The table below lists the transverse speed of sound and shear modulus of 12 crystals of space group I4/mmm, all calculated with MACE-MPA-0+D3(BJ) in MACE.

| crystal | transverse speed of sound (km/s) | shear modulus (GPa) |
|---|---|---|
| Cs2Pb2Br5Cl | 1.40 | 8.89 |
| Cs2Pb2BrCl5 | 1.58 | 10.40 |
| Ge | 2.20 | 23.94 |
| Ba5CaSb2N2 | 2.15 | 24.79 |
| YBiSbBrO4 | 2.51 | 44.32 |
| Ba3Pb2O7 | 2.44 | 44.96 |
| Mg3Zn2Se5 | 2.96 | 44.98 |
| La2ZnO4 | 2.92 | 60.16 |
| Ba3Sn2O7 | 3.08 | 63.82 |
| Ba4Hf2TiSnO12 | 3.64 | 98.69 |
| Sc2Al2InN5 | 5.19 | 138.92 |
| C | 10.28 | 355.59 |

The shear modulus ranges from 8.89 GPa for Cs2Pb2Br5Cl up to 355.59 GPa for C. If you plot the transverse speed of sound against the shear modulus, most points follow a rising trend, so a higher shear modulus usually means a higher transverse speed of sound. You can see an exception in Ba5CaSb2N2 and Ge: Ba5CaSb2N2 has the higher shear modulus of the two, 24.79 GPa compared with 23.94 GPa, and still its transverse speed of sound (2.15 km/s) is lower than that of Ge (2.20 km/s).